## Computed distance to the site's neighbours, density of states near the Fermi level and change in volume per atom of point defects in crystals that contain silicon

The table lists the distance to the site's neighbours, density of states near the Fermi level and change in volume per atom of 7 point defects in crystals that contain silicon, which we calculate with PBE in Quantum ESPRESSO 7.5.

| crystal | crystal structure | defect | mean distance to neighbours (Å) | DOS within 0.4 eV of the Fermi level (states/eV per atom) | change in volume (%) |
|---|---|---|---|---|---|
| FeRu2Si | Heusler | Co-doped, cell of 32 atoms | 2.52 | 0.66 | -0.67 |
| Ni3PtSi4 | Pm | 16.7% Co, −1.2% biaxial strain in the (010) plane | 2.48 | 0.29 | -0.60 |
| MoSi2 | Fmmm | Mn-doped, +0.75% biaxial strain in the (110) plane, cell of 27 atoms | 2.60 | 0.19 | -0.57 |
| HfTiSi4 | C2/m | 12.5% Al | 2.71 | 0.26 | 1.05 |
| NbSi2C3 | R3 | B-doped, cell of 24 atoms | 2.05 | 0.26 | 1.28 |
| Si4Ge3C | P-43m | 25% Al | 2.06 | 0.28 | 1.56 |
| Si3C | C2/m | As-doped, cell of 32 atoms | 2.06 | 0.16 | 4.76 |

A larger change in volume per atom tends to go with a lower density of states near the Fermi level in this set. Si4Ge3C with 25% Al and Mn-doped MoSi2 run against this tendency: Si4Ge3C with 25% Al has the larger change in volume per atom of the two (1.56 % against -0.57 %), yet its density of states near the Fermi level, 0.28 states/eV per atom, is higher than that of Mn-doped MoSi2, 0.19 states/eV per atom. The table places Co-doped FeRu2Si at the top in density of states near the Fermi level, with 0.66 states/eV per atom, and As-doped Si3C at the bottom, with 0.16 states/eV per atom.